Degree of spin polarisation near the Fermi level, volume per atom and net spin moment per atom across crystals that contain iron

Each row is one of 7 crystals that contain iron, with its calculated degree of spin polarisation near the Fermi level, volume per atom and net spin moment per atom. The method was PBE, and the program was GPAW.

| crystal | structure | degree of spin polarisation (%) | volume per atom (Å³) | net moment per atom (μB) |
|---|---|---|---|---|
| La2TiFeO6 | Fm-3m | 100 | 12.41 | 0.4 |
| MnFe2Si | Heusler | 98 | 10.98 | 0.8 |
| Fe4Co3Pd | Cmmm | 70 | 12.22 | 2.1 |
| FeCo7 | P4/mmm | 69 | 11.08 | 1.8 |
| KFe2As2 | I4/mmm | 62 | 19.94 | 0.3 |
| La2AlFeS6 | P4/mmm | 53 | 19.99 | 0.3 |
| Fe3Ge | Fm-3m | 18 | 11.82 | 1.4 |

- The largest volume per atom belongs to La2AlFeS6 (19.99 Å³), and the smallest volume per atom to MnFe2Si (10.98 Å³).
- Crystals with a larger net spin moment per atom tend to have a smaller volume per atom.
- One exception is Fe4Co3Pd. Its net spin moment per atom is larger than that of MnFe2Si, 2.1 μB against 0.8 μB. Yet its volume per atom is larger, 12.22 Å³ against 10.98 Å³.

Volumes from PBE tend to be slightly too large, so densities come out slightly low.